Below are volume per atom and net spin moment per atom of 6 crystals of space group Pmm2 that contain oxygen. All values come from rVV10 calculations run in the unnamed plane-wave code.

| crystal | volume per atom (Å³) | net moment per atom (μB) |
|---|---|---|
| TaFePb2O6 | 13.3 | 0.4 |
| CrAlCl2O2 | 15.6 | 0.5 |
| TiCrBr2O2 | 18.4 | 0.7 |
| TiCrCl2O2 | 16.6 | 0.7 |
| MnAlCl2O2 | 15.8 | 0.7 |
| Cr3InCl4O4 | 17.0 | 0.8 |

Where the volume per atom is larger, the net spin moment per atom is larger in most cases. Not every pair follows this. For TiCrBr2O2 the volume per atom is 18.4 Å³, for Cr3InCl4O4 it is 17.0 Å³, yet the net spin moment per atom of TiCrBr2O2, at 0.7 μB, is smaller than the 0.8 μB of Cr3InCl4O4. CrAlCl2O2 (volume per atom 15.6 Å³, net spin moment per atom 0.5 μB) and MnAlCl2O2 (volume per atom 15.8 Å³, net spin moment per atom 0.7 μB) match in volume per atom but not in net spin moment per atom.